**Table of ionisation energy, minimum direct gap and electron affinity for sheets that contain tellurium**

We ran HSE06 calculations in VASP for 11 sheets that contain tellurium and report their ionisation energy, minimum direct gap and electron affinity in the following table. The relaxation of the structures was carried out with rev-vdW-DF2, before the calculations reported here.

<table>
<tr><th>crystal</th><th>form</th><th>ionisation energy (eV)</th><th>minimum direct gap (eV)</th><th>electron affinity (eV)</th></tr>
<tr><td>Sb2Te2Se</td><td>2 layers</td><td>5.1</td><td>0.49</td><td>4.6</td></tr>
<tr><td>Sb4Te3Se3</td><td>2 layers</td><td>5.1</td><td>0.63</td><td>4.6</td></tr>
<tr><td>GeSb2Te4</td><td>2 layers</td><td>4.8</td><td>0.67</td><td>4.1</td></tr>
<tr><td>PbBi2Te4</td><td>2 layers</td><td>5.3</td><td>0.95</td><td>4.3</td></tr>
<tr><td>GeBi2Te4</td><td>2 layers</td><td>5.2</td><td>0.99</td><td>4.2</td></tr>
<tr><td>GeTe</td><td>single layer</td><td>5.0</td><td>1.08</td><td>4.4</td></tr>
<tr><td>WMoTe4</td><td>single layer</td><td>5.1</td><td>1.58</td><td>3.5</td></tr>
<tr><td>MoTe2</td><td>turned 180°, Te over a hollow</td><td>5.2</td><td>1.59</td><td>3.6</td></tr>
<tr><td>ZnBi2Te4</td><td>single layer</td><td>5.3</td><td>1.60</td><td>4.3</td></tr>
<tr><td>WTe2</td><td>turned 180°, Te over a hollow</td><td>5.0</td><td>1.62</td><td>3.4</td></tr>
<tr><td>FeTe2C2N2</td><td>single layer</td><td>5.0</td><td>2.99</td><td>2.7</td></tr>
</table>

In most cases, the crystal with the larger minimum direct gap has the smaller electron affinity. Against the tendency, the electron affinity of GeTe is larger than that of GeSb2Te4 (4.4 eV against 4.1 eV), even though GeTe has the larger minimum direct gap (1.08 eV against 0.67 eV).

The tendency also fails for ZnBi2Te4 and WMoTe4. Although the minimum direct gap of ZnBi2Te4 (1.60 eV) is larger than that of WMoTe4 (1.58 eV), the electron affinity of ZnBi2Te4 (4.3 eV) is larger than that of WMoTe4 (3.5 eV). The 3 crystals that contain antimony have a mean electron affinity of 4.4 eV, the others one of 3.8 eV.